Results for crystals that contain gadolinium: Young's modulus, net spin moment per atom and longitudinal speed of sound

Using the unnamed code and PBEsol, we obtained the Young's modulus, net spin moment per atom and longitudinal speed of sound of 9 crystals that contain gadolinium, listed in the table that follows.

| crystal | structure | Young's modulus (GPa) | net moment per atom (μB) | longitudinal speed of sound (km/s) |
|---|---|---|---|---|
| Gd4BiSbO4 | P4/mmm | 93.2 | 2.79 | 3.8 |
| Gd3YSc4O12 | Pm | 219.9 | 1.05 | 6.8 |
| Gd3GaO6 | R3 | 144.3 | 2.10 | 5.2 |
| GdGaO3 | R3c | 185.4 | 1.40 | 5.4 |
| GdCu | CsCl type | 85.0 | 3.57 | 3.6 |
| GdAg | CsCl type | 68.3 | 3.60 | 3.3 |
| GdGaO3 | C2/m | 143.3 | 1.40 | 5.7 |
| LiGd | CsCl type | 41.4 | 3.89 | 3.0 |
| Gd2C | R-3m | 62.9 | 5.09 | 3.2 |

Gd3YSc4O12 has the highest longitudinal speed of sound in the table, at 6.8 km/s, and LiGd has the lowest longitudinal speed of sound, at 3.0 km/s. On the whole, the net spin moment per atom falls as the longitudinal speed of sound rises. One exception is given by Gd2C and LiGd: the longitudinal speed of sound is higher for Gd2C (3.2 km/s) than for LiGd (3.0 km/s), while the net spin moment per atom is larger for Gd2C (5.09 μB) than for LiGd (3.89 μB).